In this exercise we work with 11 crystals of two elements, whose density and volume per atom were computed at the PBEsol level in the unnamed plane-wave code. Mean atomic masses need no calculation of this kind, since they follow from the formula.

| crystal | structure | density (g/cm³) | volume per atom (Å³) | mean atomic mass (u) |
|---|---|---|---|---|
| HCl | I4/mmm | 1.39 | 21.8 | 18.2 |
| Ni3Si | P4mm | 8.18 | 10.4 | 51.0 |
| HfO2 | CdI2 type | 8.68 | 13.4 | 70.2 |
| BeI2 | Ibam | 4.13 | 35.2 | 87.6 |
| InSb | I4/mmm | 6.96 | 28.2 | 118.3 |
| IrO | CsCl type | 16.22 | 10.7 | 104.1 |
| HfO2 | Pbca | 10.64 | 11.0 | 70.2 |
| ScBi | zinc blende | 5.76 | 36.6 | 127.0 |
| NbRu | CsCl type | 10.40 | 15.5 | 97.0 |
| AgI2 | P-4m2 | 5.88 | 34.0 | 120.6 |
| TiPt3 | P6_3/mmc | 17.73 | 14.8 | 158.3 |

- Reading down the column, ScBi has the largest volume per atom, 36.6 Å³, and Ni3Si the smallest, 10.4 Å³.
- Density and volume per atom tend to move in opposite directions here, a higher density mostly coming with a smaller volume per atom.
- Against the tendency, TiPt3 combines a higher density than Ni3Si (17.73 g/cm³ against 8.18 g/cm³) with a volume per atom that is larger (14.8 Å³ against 10.4 Å³).
- Comparing TiPt3 with Ni3Si, we see that TiPt3 has the larger volume per atom and yet the higher density. This follows from its heavier atoms, 158.3 u on average against 51.0 u, because density is mean atomic mass over volume per atom.
- Among the crystals, 3 contain oxygen. Their mean volume per atom is 11.7 Å³, while that of the others is 24.6 Å³.